**Point defects in crystals that contain oxygen: gap between filled and empty levels and maximum atomic spin moment**

Below are the gap between filled and empty levels and maximum atomic spin moment for 6 point defects in crystals that contain oxygen, calculated with HSE06@PBE as implemented in GPAW. These calculations start from structures that had already been relaxed with LDA.

```
crystal,crystal structure,defect,gap between filled and empty levels (eV),max. spin moment of an atom (μB)
MgZnO2,P-4m2,"Ag-doped, cell of 32 atoms",1.09,0.323
ZrO2,P4_2/nmc,"P-doped, cell of 24 atoms",1.23,0.219
ZrHfO4,P-4m2,12.5% N,1.86,0.265
SiO2,P3_221,"Si vacancy, cell of 26 atoms",2.02,0.578
Si2CO6,C2,"N-doped, cell of 36 atoms",2.79,0.186
HfSn3O8,C2/m,"N-doped, cell of 24 atoms",3.09,0.305
```

The gap between filled and empty levels does not follow the maximum atomic spin moment in any clear way in this set. The gap between filled and empty levels is largest for N-doped HfSn3O8, at 3.09 eV, and smallest for Ag-doped MgZnO2, at 1.09 eV.